Net spin moment per atom and mean nearest-neighbour distance for crystals that contain zinc

Calculated net spin moment per atom and mean nearest-neighbour distance of 11 crystals that contain zinc are given below. Method: PBE. Program: VASP. Synthesizability is not addressed here. Some of the crystals are known only on paper.

| crystal | structure | net moment per atom (μB) | mean nearest-neighbour distance (Å) |
|---|---|---|---|
| GdZnHgPt | F-43m | 1.784 | 2.988 |
| EuZn2Ge2 | I4/mmm | 1.399 | 2.714 |
| EuZn2Ge2 | P4/nmm | 1.375 | 2.681 |
| Mn2ZnCdTe4 | R3m | 1.250 | 2.733 |
| GdZn2AgPt2 | Imm2 | 1.185 | 2.720 |
| Li3Mn2Zn3 | P4mm | 0.907 | 2.662 |
| ZnCr4CdS8 | F-43m | 0.857 | 2.401 |
| ZnCr2O4 | spinel | 0.857 | 2.004 |
| MnZn2Te3 | Imm2 | 0.833 | 2.688 |
| ZnCo3C | Pm-3m | 0.217 | 2.021 |
| Mg2ZnCdCu2O6 | Cm | 0.167 | 2.001 |

In most cases, the larger the mean nearest-neighbour distance, the larger the net spin moment per atom. Against the tendency: mean nearest-neighbour distance 2.733 Å for Mn2ZnCdTe4 and 2.714 Å for EuZn2Ge2 (I4/mmm), net spin moment per atom 1.250 μB and 1.399 μB. The net spin moment per atom of Mn2ZnCdTe4 is thus smaller despite its larger mean nearest-neighbour distance.

A further exception is GdZn2AgPt2. Its mean nearest-neighbour distance of 2.720 Å is larger than that of EuZn2Ge2 (P4/nmm) (2.681 Å), but its net spin moment per atom of 1.185 μB is smaller than the 1.375 μB of EuZn2Ge2 (P4/nmm). GdZnHgPt has the largest net spin moment per atom in the table (1.784 μB), Mg2ZnCdCu2O6 the smallest (0.167 μB).